Crystals of space group P3m1 that contain sulfur: formation energy and lattice parameter a

For 16 crystals of space group P3m1 that contain sulfur, the formation energy and lattice parameter a were calculated with rev-vdW-DF2, using Quantum ESPRESSO. The results are given in the following table. The mean atomic mass requires no calculation of the kind described here. It is fixed by the formula.

| crystal | formation energy (eV/atom) | a (Å) | mean atomic mass (u) |
|---|---|---|---|
| ZrSeS | -1.544 | 3.711 | 67 |
| ZrTiSeS3 | -1.510 | 3.562 | 52 |
| Zr2WSnS8 | -1.089 | 3.566 | 62 |
| ZrPtSe2S2 | -0.988 | 3.675 | 85 |
| Zr2Sn3Se5S5 | -0.886 | 3.751 | 73 |
| Ti2Sn3Se5S5 | -0.754 | 3.663 | 67 |
| Mo4Te2SeS5 | -0.736 | 3.276 | 73 |
| TiPt2Se3S3 | -0.676 | 3.595 | 86 |
| TaMoTe2S2 | -0.624 | 3.430 | 99 |
| GeBi3SbS7 | -0.417 | 3.982 | 87 |
| ReMoSn2S8 | -0.390 | 3.411 | 65 |
| WSnSe2S2 | -0.341 | 3.553 | 87 |
| WSn3Se5S3 | -0.330 | 3.690 | 86 |
| WPbTe2S2 | -0.258 | 3.274 | 118 |
| Sb4SeS | -0.116 | 4.114 | 100 |
| WSbS3 | -0.107 | 3.698 | 80 |

Of all entries, Sb4SeS has the largest lattice parameter a (4.114 Å) and WPbTe2S2 the smallest (3.274 Å). No clear connection between the mean atomic mass and the lattice parameter a is apparent in these data. Averaged over the 3 crystals that contain antimony, the lattice parameter a is 3.931 Å, against 3.551 Å for the remaining crystals.